The following table contains the calculated electron affinity, minimum direct gap and ionisation energy for 8 films with (110) faces that contain antimony. All values were obtained with PBE in GPAW. These calculations were performed on structures previously relaxed with PBEsol.

| crystal | crystal structure | film | electron affinity (eV) | minimum direct gap (eV) | ionisation energy (eV) |
|---|---|---|---|---|---|
| Ga2BiSb(110) | – | 9 Å, Sb at the surface | 3.87 | 0.4 | 4.230 |
| In5Sb2As3(110) | – | 11 Å, Sb at the surface | 4.00 | 0.4 | 4.446 |
| In5Bi2Sb3(110) | – | 12 Å, Bi at the surface | 3.64 | 0.5 | 4.149 |
| Li3Sb(110) | Fm-3m | 4.6 Å | 2.89 | 0.5 | 3.420 |
| InSb(110) | – | 12 Å, Sb at the surface | 3.89 | 0.6 | 4.509 |
| GaSb(110) | zinc blende | 4.3 Å | 3.59 | 1.4 | 4.608 |
| AlSb(110) | zinc blende | 4.4 Å | 3.51 | 1.7 | 4.937 |
| Si4SbN3O2(110) | – | 9 Å, Sb at the surface | 4.26 | 1.7 | 4.937 |

Averaged over the 3 crystals that contain indium, the minimum direct gap was 0.5 eV, whereas the average over the rest was 1.1 eV. Crystals with a larger minimum direct gap generally had a higher ionisation energy, although the trend was not strict. Compared with In5Sb2As3(110), In5Bi2Sb3(110) had a larger minimum direct gap (0.5 eV against 0.4 eV) but a lower ionisation energy (4.149 eV against 4.446 eV), contrary to the trend.